### Computed density of states near the Fermi level, outward shift of the neighbours and maximum shift of a host atom for point defects in crystals that contain palladium

Listed below are 19 point defects in crystals that contain palladium together with their density of states near the Fermi level, outward shift of the neighbours and maximum shift of a host atom. These values were obtained from PBEsol calculations in the unnamed plane-wave code.

```
crystal,crystal structure,defect,DOS within 0.4 eV of the Fermi level (states/eV per atom),mean outward shift of neighbours (Å),max. shift of a host atom (Å)
FePd3,Cu3Au type,"Fe vacancy, cell of 31 atoms",0.952,0.0,0.0
Mg4Pd3,R-3,"Pd-on-Mg antisite (next to 7 Mg and 7 Pd), cell of 28 atoms",0.397,0.0,0.2
PdGe,Pnma,"Ge vacancy, cell of 31 atoms",0.296,0.0,0.1
LaYZn5Pd5,P3m1,"Pd vacancy (next to 6 Pd and 2 Zn), cell of 35 atoms",0.436,-0.1,0.2
ZrPdAs,P-62m,"Pd-on-Zr antisite, cell of 27 atoms",0.486,0.0,0.1
NiPdSiGe,Pm,"Ni vacancy (site 2 of 2), cell of 31 atoms",0.290,-0.1,0.2
Y3Pd4,R-3,"Pd-on-Y antisite, cell of 28 atoms",0.475,-0.1,0.5
PdTe,P4_2/m,"Te-on-Pd antisite (site 2 of 3), cell of 32 atoms",0.357,0.3,0.3
La2ZnPd2Sn,Pc,"Pd-on-Sn antisite, cell of 24 atoms",0.673,0.0,0.2
Pd4S,P-42_1c,"S vacancy, cell of 39 atoms",0.718,-0.1,0.2
TiPdSi2,Pmc2_1,"Si vacancy (next to 3 Pd, 2 Si and 4 Ti), cell of 31 atoms",0.555,-0.1,0.4
Pd5PtSi2Ge,Pm,"Si vacancy (next to 8 Pd and 1 Pt), cell of 26 atoms",0.355,0.0,0.2
Pd2Te3,R-3,"Pd vacancy (8-fold site), cell of 39 atoms",0.500,-0.1,0.2
ScPd7As2,I4/mmm,"Pd vacancy (10-fold site), cell of 29 atoms",0.380,0.0,0.1
Pd6Si2Ge,P3,"Si vacancy (site 2 of 2), cell of 26 atoms",0.351,-0.1,0.2
PdPt3Si3Ge,Pm,"Ge vacancy, cell of 31 atoms",0.250,0.0,0.2
NiCuPd4Sn2,Pmmm,"Sn-on-Pd antisite (site 1 of 3), cell of 32 atoms",0.487,0.0,0.2
La3Pd4,R-3,"Pd vacancy (site 1 of 3), cell of 27 atoms",0.648,0.0,0.1
Pd2Si,Pnma,"Pd-on-Si antisite, cell of 24 atoms",0.326,0.1,0.5
```

The density of states near the Fermi level ranges from 0.250 states/eV per atom for the Ge vacancy in PdPt3Si3Ge to 0.952 states/eV per atom for the Fe vacancy in FePd3. Comparing density of states near the Fermi level with maximum shift of a host atom across the table does not reveal a consistent trend. Separating the 5 crystals that contain germanium from the rest gives mean densities of states near the Fermi level of 0.308 states/eV per atom and 0.528 states/eV per atom, respectively.